We calculated density of states near the Fermi level and maximum atomic spin moment for 16 crystals that contain nickel. The method was r2SCAN and the program was VASP. The results are collected in the table below. The atomic positions and cell shapes had already been relaxed with PBEsol. The present calculations start from those structures. One column needs no calculation at all. The mean atomic mass comes straight from the chemical formula.

| crystal | DOS within 0.2 eV of the Fermi level (states/eV per atom) | max. spin moment of an atom (μB) | mean atomic mass (u) |
|---|---|---|---|
| CoNiPt4Ru2 (R-3m) | 1.100 | 2.0 | 138 |
| FeNi4Pt (P3m1) | 1.097 | 2.9 | 81 |
| Co2NiIr (P4/mmm) | 0.984 | 2.0 | 92 |
| CoNi (Fd-3m) | 0.943 | 1.9 | 59 |
| Fe3Ni2 (R-3m) | 0.908 | 2.9 | 57 |
| CaNi5 (P6/mmm) | 0.891 | 0.6 | 56 |
| Ni3PdPt4 (P4mm) | 0.879 | 1.0 | 133 |
| Co3Ni3PtW (P-4m2) | 0.776 | 1.5 | 91 |
| CoNiPt (Imm2) | 0.753 | 2.0 | 104 |
| Fe2Ni (cubic Laves) | 0.725 | 2.5 | 57 |
| NiCu (P2/m) | 0.710 | 0.7 | 61 |
| Co2NiPt4Ir (P4/mmm) | 0.707 | 2.1 | 144 |
| CdFeNiPb (P4mm) | 0.675 | 2.9 | 109 |
| MnNi5 (Cmmm) | 0.630 | 3.5 | 58 |
| Ti2Ta2NiRu5 (P4mm) | 0.555 | 0.7 | 102 |
| CaCoNiP2 (I-4m2) | 0.369 | 1.2 | 44 |

The maximum atomic spin moment does not follow the density of states near the Fermi level in any obvious way. Neither one rises or falls with the other across the table. NiCu has a density of states near the Fermi level of 0.710 states/eV per atom and Co2NiPt4Ir one of 0.707 states/eV per atom, so the two are nearly equal in this respect. Their maximum atomic spin moment tells a different story: 0.7 μB for NiCu, 2.1 μB for Co2NiPt4Ir.

These results come from calculations alone. They do not show that all of the crystals can be made, and some have only ever existed on paper.